Below, 17 point defects in crystals that contain nickel with their maximum atomic spin moment and density of states near the Fermi level, each value calculated at the PBE level in GPAW 26.7.0.

| crystal | crystal structure | defect | max. spin moment of an atom (μB) | DOS within 0.4 eV of the Fermi level (states/eV per atom) |
|---|---|---|---|---|
| Fe3Ni4Pd2Pt3 | Pmm2 | 12.5% Mn | 3.370 | 0.965 |
| Fe2CoNi | P4/mmm | 25% Cu | 2.751 | 1.082 |
| Al3Co2Ni | P-3m1 | Ni vacancy, cell of 35 atoms | 0.379 | 0.561 |
| Fe2Ni3Pt3 | P4mm | 16.7% Cu | 3.082 | 0.944 |
| MnNiGe | P6_3/mmc | 25% Au | 3.503 | 0.609 |
| Ni2Pd | CdI2 type | Pd vacancy, cell of 26 atoms | 0.860 | 1.509 |
| Co3Ni4Pt | P4/mmm | 25% Cu | 1.799 | 1.217 |
| Ni | I4/mmm | 12.5% Zn, +1.5% biaxial strain in the (001) plane | 0.566 | 1.305 |
| LaNi5 | P6/mmm | 25% Y | 0.396 | 1.110 |
| FeNiB | Amm2 | Cu-doped, cell of 24 atoms | 2.093 | 0.794 |
| MnNi | CsCl type | Mn vacancy, cell of 31 atoms | 3.447 | 0.671 |
| In2Ni3S2 | R-3m | Ni-on-In antisite (6-fold site), cell of 28 atoms | 0.911 | 0.582 |
| Ti3NiCu2S8 | R-3m | Cd-doped, cell of 28 atoms | 0.944 | 0.425 |
| TaFeNiPt | P4mm | 12.5% Pd | 2.883 | 0.943 |
| MnNiCu2As2 | P2_1/m | 25% Sb | 3.357 | 0.526 |
| FeNi | P4/mmm | 25% Cu | 2.632 | 0.794 |
| AlNi | P4/mmm | 25% Fe, −1% biaxial strain in the (001) plane | 1.153 | 0.462 |

Sorted by density of states near the Fermi level, the maximum atomic spin moment values are scattered without a clear pattern.